Notes on crystals that contain zirconium: volume per atom, density of states near the Fermi level and density

Below you find the volume per atom, density of states near the Fermi level and density for 8 crystals that contain zirconium. The numbers are calculated values. We used r2SCAN in VASP. Mean atomic mass comes straight from the chemical formula, not from the calculations.

```
crystal     structure  volume per atom (Å³)  DOS within 0.2 eV of the Fermi level (states/eV per atom)  mean atomic mass (u)  density (g/cm³)
ZrHf3Si3Ge         Pm                17.298                                                       0.26                 97.95            9.402
ZrTiInC         P-6m2                16.750                                                       0.28                 66.48            6.591
ZrTi2PdSi4         Pm                15.570                                                       0.42                 50.71            5.409
ZrTi2NiSi4       Pmm2                14.946                                                       0.61                 44.75            4.972
ZrHfN2            R3m                14.907                                                       0.32                 74.43            8.291
ZrWN           P4/nmm                14.468                                                       0.89                 96.36           11.059
ZrNb3N4         Pm-3m                11.253                                                       0.46                 53.25            7.857
ZrTi2CN2         P3m1                10.655                                                       0.37                 37.83            5.896
```

Crystals with a higher mean atomic mass tend to have a higher density as well. ZrHf3Si3Ge and ZrWN break the pattern. ZrHf3Si3Ge has the higher mean atomic mass, at 97.95 u against 96.36 u. Its density, 9.402 g/cm³, is lower than the 11.059 g/cm³ of ZrWN. Although ZrHf3Si3Ge has the heavier atoms, ZrWN is denser. What decides it is the volume per atom, 17.298 Å³ in ZrHf3Si3Ge against 14.468 Å³ in ZrWN. Among the crystals that contain titanium, 4 in all, the mean density is 5.717 g/cm³. Among the others it is 9.152 g/cm³. Of all crystals here, ZrWN has the highest density: 11.059 g/cm³. ZrTi2NiSi4 has the lowest density: 4.972 g/cm³.